### Calculated minimum direct gaps for crystals that contain iodine

We ran PBEsol calculations in FLEUR on 11 crystals that contain iodine, and the table shows the resulting minimum direct gaps. The geometries were taken from an earlier relaxation with PBE+D3(BJ). Note on the columns: the mean atomic mass follows from the formula alone and does not depend on the calculations.

| crystal | structure | minimum direct gap (eV) | mean atomic mass (u) |
|---|---|---|---|
| InAgI4 | P2/m | 0.8 | 121.7 |
| PbI2 | CdI2 type | 2.1 | 153.7 |
| Mg2PI | R3m | 1.1 | 51.6 |
| CdI2 | P6_3mc | 2.2 | 122.1 |
| NaAuICl | Pmm2 | 1.2 | 95.6 |
| Zn2IN | P3m1 | 0.2 | 67.9 |
| LuTlPI | R3m | 2.3 | 134.3 |
| CdIBr | P3m1 | 2.1 | 106.4 |
| CdI2 | R-3m | 2.0 | 122.1 |
| LiAuICl | Pmm2 | 1.2 | 91.6 |
| CuAgI2 | P2_1/m | 1.0 | 106.3 |

As a rule of thumb for this table, a higher mean atomic mass goes along with a larger minimum direct gap, though not in every case. InAgI4 and LiAuICl break the pattern: InAgI4 has the higher mean atomic mass of the two (121.7 u versus 91.6 u), and still its minimum direct gap (0.8 eV) is smaller than that of LiAuICl (1.2 eV). Of all the crystals in the table, LuTlPI has the largest minimum direct gap at 2.3 eV, while Zn2IN has the smallest at 0.2 eV. InAgI4 and CdI2 (R-3m) have nearly the same mean atomic mass, 121.7 u and 122.1 u, yet their minimum direct gap differs clearly, at 0.8 eV and 2.0 eV.